## Table of Fermi velocity and mean nearest-neighbour distance for crystals that contain ruthenium

The table lists 12 crystals that contain ruthenium with their Fermi velocity and mean nearest-neighbour distance. All values were calculated with r2SCAN in the unnamed plane-wave code.

```
crystal   structure  mean Fermi velocity (×10⁵ m/s)  mean nearest-neighbour distance (Å)
IrRu3    Cu3Au type                             6.9                                2.686
RuW3     Cu3Au type                             6.0                                2.795
ScGa2Ru     Heusler                             5.7                                2.707
Nb3Ru         Fm-3m                             5.3                                2.785
TaRu3    Cu3Au type                             5.1                                2.738
RhRu        WC type                             4.7                                2.657
RuMo2        I4/mmm                             4.3                                2.668
Cu2RuMo      P4/mmm                             3.6                                2.560
CuRuW2       I4/mmm                             3.6                                2.689
NbCo2Ru      P4/mmm                             3.5                                2.617
TiAlRu         I4mm                             2.8                                2.611
NiRuSi2        P4mm                             2.7                                2.328
```

Of all crystals here, IrRu3 has the highest Fermi velocity. Its value is 6.9 ×10⁵ m/s. The lowest Fermi velocity belongs to NiRuSi2, with 2.7 ×10⁵ m/s. Crystals with a higher Fermi velocity mostly have a larger mean nearest-neighbour distance as well. There are exceptions. Nb3Ru and IrRu3 are a counterexample. With 6.9 ×10⁵ m/s against 5.3 ×10⁵ m/s, IrRu3 has the higher Fermi velocity. But its mean nearest-neighbour distance is smaller: 2.686 Å, against 2.785 Å for Nb3Ru.